The table below lists band gap, electron affinity and ionisation energy for 8 films with (11-20) faces, all calculated with RPBE in SIESTA. The crystal structures had been relaxed with PBEsol before these calculations.

| crystal | crystal structure | film | band gap (eV) | electron affinity (eV) | ionisation energy (eV) |
|---|---|---|---|---|---|
| AlGaO3(11-20) | R3c | 4.9 Å | 2.13 | 4.490 | 6.62 |
| AlIn3P4(11-20) | P3m1 | 6.1 Å | 1.29 | 4.020 | 5.31 |
| ZnSnN2(11-20) | P3m1 | 5.1 Å | 0.31 | 4.674 | 4.98 |
| ZnHg4Se5(11-20) | R3m | 4.3 Å | 1.80 | 3.415 | 5.21 |
| Ga4InSb5(11-20) | R3m | 4.4 Å | 1.15 | 3.442 | 4.59 |
| LaMg2TaO6(11-20) | R-3 | 8.4 Å | 3.47 | 1.737 | 5.21 |
| CdHgTeSe(11-20) | R3m | 6.7 Å | 1.30 | 3.848 | 5.14 |
| In4AsP2N(11-20) | R3m | 6.1 Å | 0.65 | 4.108 | 4.76 |

For Ga4InSb5(11-20) the ionisation energy is 4.59 eV, the lowest in the set, whereas AlGaO3(11-20) reaches 6.62 eV, the highest. Crystals with a higher ionisation energy mostly have a larger band gap as well, though not in every case. Not every crystal follows the trend. For ZnSnN2(11-20) the ionisation energy is 4.98 eV, higher than the 4.59 eV of Ga4InSb5(11-20), and still its band gap (0.31 eV) is smaller than that of Ga4InSb5(11-20) (1.15 eV). Mean ionisation energy: 4.89 eV for the 3 crystals that contain indium, 5.43 eV for all the others. LaMg2TaO6(11-20) and CdHgTeSe(11-20) have nearly the same ionisation energy (5.21 eV and 5.14 eV), yet their band gap differs clearly, 3.47 eV against 1.30 eV.